The following table gives calculated values of the mean nearest-neighbour distance and surface energy for 9 films with (100) faces. All calculations were carried out with PET-OMat-S+D3(BJ) in UPET.

```
crystal       crystal structure    film  mean nearest-neighbour distance (Å)  surface energy (J/m²)
BaCdSbF(100)             P4/nmm   7.0 Å                               2.7141                   0.69
AlGaO3(100)                C2/m   5.9 Å                               1.8191                   0.67
YSc4N5(100)                C2/m  18.8 Å                               2.1697                   3.33
K4NaCl5(100)               C2/m   6.4 Å                               2.8674                   0.56
Ga3Fe(100)             P4_2/mnm   6.2 Å                               2.4303                   1.84
PtF4(100)                  Fdd2  13.9 Å                               1.9309                   0.80
AgAuS(100)                 Cmcm   6.7 Å                               2.4444                   0.67
MgSb2O6(100)           P4_2/mnm   7.1 Å                               1.9702                   1.53
TaNbP2(100)                Imm2   6.6 Å                               2.4724                   3.29
```

The values of the mean nearest-neighbour distance spanned the range between AlGaO3(100), with 1.8191 Å, and K4NaCl5(100), with 2.8674 Å. In this table, knowing the surface energy of a crystal said little about its mean nearest-neighbour distance.